**Crystals of space group R3m that contain nitrogen and their mean nearest-neighbour distances**

For 10 crystals of space group R3m that contain nitrogen, the mean nearest-neighbour distances were obtained from r2SCAN calculations carried out with the unnamed code, and the results are collected in the following table. Unlike the other columns, the mean atomic mass is determined by the formula alone and was not calculated.

```
crystal    mean nearest-neighbour distance (Å)  mean atomic mass (u)
In5AsP3N                                 2.447                  75.6
Ti2InN                                   2.313                  56.1
AlGa4As4N                                2.293                  62.0
Lu2YAlN4                                 2.290                  65.2
Al5As2P2N                                2.249                  36.1
Ga5AsP3N                                 2.246                  53.0
Al5AsP3N                                 2.234                  31.7
Ti7C3N4                                  2.125                  30.5
Al3GaInN5                                1.917                  33.6
ScAl2B2N5                                1.716                  19.1
```

A larger mean nearest-neighbour distance is usually accompanied by a higher mean atomic mass in this table. An exception is Ti2InN compared with Lu2YAlN4. Its mean nearest-neighbour distance is larger: 2.313 Å versus 2.290 Å. Its mean atomic mass is lower: 56.1 u versus 65.2 u. Replacing one element by its heavier congeners gives Al5AsP3N 2.234 Å, Ga5AsP3N 2.246 Å, In5AsP3N 2.447 Å, and the mean nearest-neighbour distance increases each time. At the upper end of the range of mean nearest-neighbour distances stands In5AsP3N with 2.447 Å, and at the lower end ScAl2B2N5 with 1.716 Å.